Computed effective electron mass and effective hole mass for a set of crystals that contain mercury

Calculated values of the effective electron mass and effective hole mass are presented for 15 crystals that contain mercury. The calculations were carried out with Quantum ESPRESSO 7.5 at the PBEsol level.

| crystal | electron mass (mₑ) | hole mass (mₑ) |
|---|---|---|
| Zn3HgTe4 (Amm2) | 0.05 | 0.11 |
| Zn3CdHgTe5 (Cc) | 0.05 | 0.12 |
| Zn3HgTe4 (P3m1) | 0.05 | 0.13 |
| Mg2HgTe3 (P3m1) | 0.06 | 0.15 |
| Zn4HgTe5 (R3m) | 0.05 | 0.15 |
| Cd4HgS5 (R3m) | 0.07 | 0.21 |
| MgCd3HgS5 (R3m) | 0.10 | 0.26 |
| MgCd2HgS4 (I-42m) | 0.14 | 0.39 |
| Mg5HgTeSe5 (P3m1) | 0.12 | 0.40 |
| Zn5HgS6 (P3m1) | 0.15 | 0.49 |
| HgPb3Se4 (R3m) | 0.12 | 0.50 |
| Mg2ZnHgTe3S (Pmm2) | 0.11 | 0.51 |
| Hg6Si2O7 (C2/m) | 0.44 | 0.74 |
| K2Hg3Ge2S8 (C2) | 0.39 | 0.81 |
| TiHg4GeSe8 (C2) | 0.17 | 0.89 |

Among the 7 crystals that contain tellurium, the mean effective electron mass is 0.07 mₑ. The remaining crystals have a mean of 0.20 mₑ. On the whole, the data show a positive tendency, with a larger effective hole mass mostly found alongside a larger effective electron mass. One exception is MgCd2HgS4 relative to Mg2ZnHgTe3S. The effective electron mass is 0.14 mₑ for MgCd2HgS4 and 0.11 mₑ for Mg2ZnHgTe3S, but the effective hole mass of MgCd2HgS4, 0.39 mₑ, is smaller than the 0.51 mₑ of Mg2ZnHgTe3S.